Crystals that contain magnesium and their effective electron mass and volume per atom

GPAW was used with PBE for all entries. The table holds effective electron mass and volume per atom. It covers 12 crystals that contain magnesium.

| crystal | electron mass (mₑ) | volume per atom (Å³) |
|---|---|---|
| MgAgF3 (cubic perovskite) | 0.450 | 12.67 |
| MgZn3Cd2O6 (Cm) | 0.131 | 13.65 |
| MgZn5Cd2Te8 (P3m1) | 0.084 | 31.54 |
| MgCd3Te2Se2 (P3m1) | 0.087 | 32.28 |
| Ba2MgTeO6 (Fm-3m) | 0.329 | 13.87 |
| MgCd3Se4 (Amm2) | 0.093 | 28.87 |
| MgCd4Te5 (Imm2) | 0.083 | 35.55 |
| BaMgTe2O7 (Ama2) | 1.147 | 14.69 |
| MgZnSe2 (P-4m2) | 0.143 | 25.19 |
| MgHfO3 (Cmce) | 0.552 | 12.39 |
| Ba3MgP2O (P4/mmm) | 0.206 | 32.90 |
| MgCdSeS (P3m1) | 0.154 | 26.25 |

The volume per atom and the effective electron mass tend to move in opposite directions. A larger volume per atom usually comes with a smaller effective electron mass. An exception is Ba3MgP2O compared with MgZn3Cd2O6. Its volume per atom is larger: 32.90 Å³ versus 13.65 Å³. Its effective electron mass is larger: 0.206 mₑ versus 0.131 mₑ. The same kind of exception appears with BaMgTe2O7 and MgAgF3. BaMgTe2O7 has the larger volume per atom of the two. It has 14.69 Å³, and MgAgF3 has 12.67 Å³. The effective electron mass of BaMgTe2O7 is nonetheless larger. BaMgTe2O7 has 1.147 mₑ, and MgAgF3 has 0.450 mₑ. MgCd4Te5 has the largest volume per atom in the table, at 35.55 Å³. MgHfO3 has the smallest, at 12.39 Å³. The mean volume per atom is 17.50 Å³ for the 5 crystals that contain oxygen. It is 27.48 Å³ for the remaining ones.

PBE tends to overestimate volumes slightly. This makes its densities slightly too low.